The table below lists the volume per atom, elastic constant C12 and elastic constant C11 of 9 crystals of space group I4_1/amd, calculated with PET-OMat-S in UPET.

| crystal | volume per atom (Å³) | C12 (GPa) | C11 (GPa) |
|---|---|---|---|
| NiAg | 14.14 | 146.8 | 138.6 |
| TaVC2 | 10.27 | 152.6 | 596.5 |
| MoB | 10.38 | 189.9 | 494.8 |
| HfNiN2 | 10.56 | 99.9 | 394.8 |
| ScZn2 | 17.29 | 41.2 | 111.2 |
| Na2NiCl4 | 23.91 | 37.3 | 28.2 |
| TiB | 10.62 | 113.2 | 381.1 |
| HfZnN2 | 11.60 | 190.7 | 373.9 |
| ScCd2 | 22.01 | 51.5 | 78.4 |

The order of the crystals by volume per atom is the exact reverse of their order by elastic constant C11. The volume per atom ranges from 10.27 Å³ for TaVC2 to 23.91 Å³ for Na2NiCl4.